This table covers 9 films with (10-10) faces. For each crystal it gives the work function, density of states near the Fermi level and surface energy. The values come from calculations with PBE, run in CP2K.

```
crystal        crystal structure    film  work function (eV)  DOS within 0.2 eV of the Fermi level (states/eV per atom)  surface energy (J/m²)
LaInPt(10-10)              P-62m  20.2 Å                2.96                                                       0.75                  1.066
ZrTi2(10-10)              P6/mmm  16.1 Å                3.45                                                       1.41                  2.007
YSc2N3(10-10)              P-3m1   8.5 Å                3.64                                                       0.35                  2.872
GaSn(10-10)            NiAs type  11.5 Å                3.94                                                       0.42                  0.434
TaW2N3(10-10)              P-62c   4.3 Å                4.13                                                       0.49                  2.411
MoC(10-10)             NiAs type  12.6 Å                4.43                                                       0.38                  2.127
NiSb(10-10)            NiAs type  10.3 Å                4.51                                                       0.71                  0.765
NiPdSi(10-10)              P-62m  15.9 Å                4.56                                                       0.31                  1.761
Pt2Ge(10-10)               P-62m  11.8 Å                5.02                                                       0.32                  1.262
```

In most cases, the crystal with the higher density of states near the Fermi level has the smaller work function. Compare NiSb(10-10) with YSc2N3(10-10). The density of states near the Fermi level is higher for NiSb(10-10) (0.71 states/eV per atom against 0.35 states/eV per atom). The work function is larger for NiSb(10-10) (4.51 eV against 3.64 eV). This runs against the tendency. No crystal in the table has a work function above that of Pt2Ge(10-10), which is 5.02 eV. None has a work function below that of LaInPt(10-10), which is 2.96 eV.